## Computed electron affinity and band gap across films with (11-20) faces

Here you will find 7 films with (11-20) faces together with their electron affinity and band gap. Every value comes from an LAK calculation run in VASP 6.6.1. Before these calculations, the crystal structures had been relaxed with PBEsol.

| crystal | crystal structure | film | electron affinity (eV) | band gap (eV) |
|---|---|---|---|---|
| GaInSb2(11-20) | P3m1 | 8.9 Å | 3.705 | 1.179 |
| LiAg2BrCl2(11-20) | P3m1 | 7.7 Å | 3.704 | 2.821 |
| Cs2BrCl(11-20) | R-3m | 10.0 Å | 1.137 | 4.550 |
| ZnHg4Se5(11-20) | R3m | 6.4 Å | 4.367 | 1.201 |
| MgO(11-20) | P6_3/mmc | 5.2 Å | 2.241 | 3.456 |
| Mg2AsCl(11-20) | R3m | 10.9 Å | 3.335 | 1.389 |
| InAlN2(11-20) | R3m | 9.9 Å | 4.006 | 1.382 |

The band gap spans from 1.179 eV for GaInSb2(11-20) up to 4.550 eV for Cs2BrCl(11-20). Looking at electron affinity and band gap side by side, most crystals with a larger electron affinity show a smaller band gap. An example that goes the other way: the electron affinity of LiAg2BrCl2(11-20) (3.704 eV) is larger than that of Mg2AsCl(11-20) (3.335 eV), and still LiAg2BrCl2(11-20) has a larger band gap, 2.821 eV compared with 1.389 eV. Although GaInSb2(11-20) and LiAg2BrCl2(11-20) match closely in electron affinity, at 3.705 eV and 3.704 eV, they differ clearly in band gap, at 1.179 eV and 2.821 eV.